### Crystals of space group P-6m2: computed density of states near the Fermi level and Fermi velocity

We calculated density of states near the Fermi level and Fermi velocity for 10 crystals of space group P-6m2 with PBEsol in GPAW, and the results are collected in the table below.

| crystal | DOS within 0.2 eV of the Fermi level (states/eV per atom) | mean Fermi velocity (×10⁵ m/s) |
|---|---|---|
| CuIr3 | 1.07 | 4.07 |
| AlInAs2 | 0.48 | 4.66 |
| CuPd2Sn | 0.41 | 6.18 |
| HfNbCN | 0.39 | 5.98 |
| NbVCN | 0.51 | 4.74 |
| Cd2AsI | 0.25 | 5.18 |
| BaLu2Ti | 1.16 | 2.73 |
| MgBC | 0.17 | 11.38 |
| MgSiN2 | 0.62 | 2.10 |
| Al3Rh | 0.48 | 5.29 |

Of all the crystals listed, MgBC has the highest Fermi velocity (11.38 ×10⁵ m/s) and MgSiN2 the lowest (2.10 ×10⁵ m/s). In most cases a higher Fermi velocity goes along with a lower density of states near the Fermi level.

CuPd2Sn and Cd2AsI are a case where it does not hold. CuPd2Sn has 6.18 ×10⁵ m/s for Fermi velocity and Cd2AsI has 5.18 ×10⁵ m/s, yet the density of states near the Fermi level of CuPd2Sn is higher, at 0.41 states/eV per atom against 0.25 states/eV per atom. If we split the table, the 3 crystals that contain carbon come to 7.37 ×10⁵ m/s on average for Fermi velocity, and the remaining ones to 4.32 ×10⁵ m/s.